Results for crystals of space group I4/m that contain oxygen, maximum atomic spin moment and band gap

This table covers 10 crystals of space group I4/m that contain oxygen. For each, the maximum atomic spin moment and band gap were computed with r2SCAN+rVV10. VASP was used. Relaxation of the structures was done beforehand, with r2SCAN.

| crystal | max. spin moment of an atom (μB) | band gap (eV) |
|---|---|---|
| Sr2CuTeO6 | 0.68 | 0.8 |
| CrHO2 | 2.90 | 1.3 |
| Sr2NiSeO6 | 1.68 | 1.1 |
| Sr2TiRuO6 | 1.46 | 0.0 |
| Sr2RuSnO6 | 1.52 | 0.3 |
| Sr2NiMoO6 | 1.67 | 1.7 |
| Sr2NiTeO6 | 1.70 | 1.7 |
| Sr2NiSO6 | 1.71 | 0.9 |
| Sr2HfRuO6 | 1.48 | 0.0 |
| Sr2NbRuO6 | 0.82 | 0.0 |

The maximum atomic spin moment ranges from 0.68 μB for Sr2CuTeO6 to 2.90 μB for CrHO2. On the whole, the maximum atomic spin moment is larger in crystals whose band gap is larger. The trend is not without exceptions. Sr2CuTeO6 is an exception. Its band gap is larger than that of Sr2HfRuO6 (0.8 eV against 0.0 eV). Yet its maximum atomic spin moment, 0.68 μB, is smaller than that of Sr2HfRuO6, 1.48 μB. For Sr2NiSO6 1.71 μB, Sr2NiSeO6 1.68 μB, Sr2NiTeO6 1.70 μB, a single element moves down its group. The maximum atomic spin moment does not follow a single direction.